For 6 single layers I ran PBEsol calculations in GPAW. The table shows the resulting minimum direct gap and work function.

```
crystal    minimum direct gap (eV)  work function (eV)
TiSnSe2S2                    0.987                 5.9
InBiTeSe2                    1.139                 5.8
GaBiTeSe2                    0.749                 5.5
GaP                          2.055                 5.5
HfTeSe                       0.847                 4.8
CdSnTe2                      1.254                 4.3
```

In this set, the work function and the minimum direct gap don't seem to be connected in any obvious way. Of all the entries, GaP comes out with the largest minimum direct gap (2.055 eV), while the smallest minimum direct gap belongs to GaBiTeSe2 (0.749 eV).